The table lists the volume per atom and longitudinal speed of sound of 14 crystals that contain nitrogen, calculated with PET-OMat-S in UPET. Some of the crystals considered exist only on paper, and calculations of this kind cannot show whether all of them can be made.

| crystal | structure | volume per atom (Å³) | longitudinal speed of sound (km/s) |
|---|---|---|---|
| MgGePb2N4 | Ama2 | 15.838 | 4.264 |
| Hf2SiN4 | Cc | 11.837 | 5.431 |
| AlWCN | P3m1 | 11.937 | 5.899 |
| YIn2N3 | P-3m1 | 13.590 | 6.096 |
| Ta4Cr3RuN4 | I4mm | 11.451 | 6.154 |
| Mg3ZnC4N8 | C2 | 14.125 | 6.228 |
| Fe5SnN6 | C2/m | 9.191 | 6.575 |
| TaNbCN | Pmma | 11.037 | 6.686 |
| TiWCN | R3m | 10.200 | 6.705 |
| TaNb2CN2 | P3m1 | 11.262 | 7.472 |
| Zr7HfC3N5 | Cm | 12.421 | 7.542 |
| TiMoHN | R3m | 9.342 | 7.575 |
| HfV5N6 | P-6m2 | 9.099 | 8.093 |
| ScAlB2N4 | Pm | 9.766 | 8.806 |

Crystals with a higher longitudinal speed of sound tend to have a smaller volume per atom. One departure from this trend concerns Mg3ZnC4N8 and Hf2SiN4. Although the longitudinal speed of sound of Mg3ZnC4N8 is higher (6.228 km/s versus 5.431 km/s), its volume per atom is larger (14.125 Å³ versus 11.837 Å³). The same irregularity appears for Zr7HfC3N5 relative to Fe5SnN6: a higher longitudinal speed of sound of 7.542 km/s, compared with 6.575 km/s, goes with a larger volume per atom of 12.421 Å³, compared with 9.191 Å³. The smallest volume per atom, 9.099 Å³, belongs to HfV5N6, and the largest, 15.838 Å³, to MgGePb2N4. Although the longitudinal speed of sound is almost equal for the two crystals (7.542 km/s for Zr7HfC3N5, 7.575 km/s for TiMoHN), they differ clearly in volume per atom (12.421 Å³ against 9.342 Å³).